This table gives calculated values of the elastic constant C44, shear modulus and effective hole mass for 16 crystals of space group R3m. The calculations were carried out with PBE in VASP. The mean atomic mass is derived from the composition given by the formula, not from any calculation.

```
crystal      C44 (GPa)  shear modulus (GPa)  hole mass (mₑ)  mean atomic mass (u)
CuAgCl2              4                  5.7            0.84                    61
ScAlSb2              3                  9.1            0.37                    79
Zn2Cd2Te3Se         15                 17.6            0.17                   102
Zn2Cd2HgS5          18                 20.6            0.31                    72
Be2Cd2Te3Se         19                 21.9            0.32                    88
Zn3Cd2SeS4          20                 23.3            0.33                    63
MgPbTeSe            27                 23.3            0.27                   110
Zn2TeSe             21                 24.1            0.17                    84
Be3HgTe2S2          29                 31.3            0.32                    68
Al2Ga3As4P          37                 41.8            0.14                    59
InBSbP              36                 44.3            0.13                    70
ZnBe3Se3S           41                 45.9            0.40                    45
ScZnInO4            51                 51.8            2.04                    41
AlBSbAs             44                 53.0            0.20                    59
AlBSbP              46                 58.1            0.24                    48
GaBSbP              51                 61.7            0.19                    58
```

In the series AlBSbP 46 GPa, GaBSbP 51 GPa, InBSbP 36 GPa, only one element changes, moving down a group of the periodic table, but the elastic constant C44 neither rises nor falls all the way. In general, the shear modulus is higher where the elastic constant C44 is higher, with some exceptions. A case that does not fit is that of ScZnInO4 and AlBSbP. The elastic constant C44 is 51 GPa for ScZnInO4 and 46 GPa for AlBSbP, and the shear modulus is 51.8 GPa and 58.1 GPa, so the crystal with the higher elastic constant C44 here has the lower shear modulus.

It should be kept in mind that such calculations do not establish whether each of these crystals can be synthesized. Some are known only as theoretical structures.